Values of longitudinal speed of sound, formation energy, linear thermal expansion coefficient at 300 K and heat capacity at 300 K across crystals of the Cu3Au type

Calculations with PBEsol in VASP 6.6.1 give the longitudinal speed of sound, formation energy, linear thermal expansion coefficient at 300 K and heat capacity at 300 K of 8 crystals of the Cu3Au type, collected in the table.

| crystal | longitudinal speed of sound (km/s) | formation energy (eV/atom) | linear thermal expansion at 300 K (×10⁻⁶/K) | isobaric heat capacity at 300 K (J/(K·mol of atoms)) |
|---|---|---|---|---|
| SnPb3 | 2.51 | 0.00 | 23.40 | 26.4 |
| ZrHg3 | 3.24 | -0.20 | 15.96 | 25.9 |
| LiAg3 | 3.82 | -0.14 | 18.78 | 24.3 |
| MgAg3 | 4.05 | -0.17 | 18.43 | 25.1 |
| ZrPt3 | 4.83 | -1.06 | 7.92 | 24.5 |
| TiZn3 | 5.04 | -0.21 | 14.01 | 24.6 |
| NbRh3 | 6.56 | -0.55 | 7.33 | 24.2 |
| TiAl3 | 7.81 | -0.38 | 11.63 | 22.7 |

With 0.00 eV/atom, SnPb3 shows the highest formation energy. ZrPt3 shows the lowest, with -1.06 eV/atom. Crystals with a larger linear thermal expansion coefficient at 300 K tend to have a higher formation energy as well. Compared with NbRh3, ZrPt3 has a larger linear thermal expansion coefficient at 300 K, 7.92 ×10⁻⁶/K against 7.33 ×10⁻⁶/K, and nevertheless a lower formation energy, -1.06 eV/atom against -0.55 eV/atom.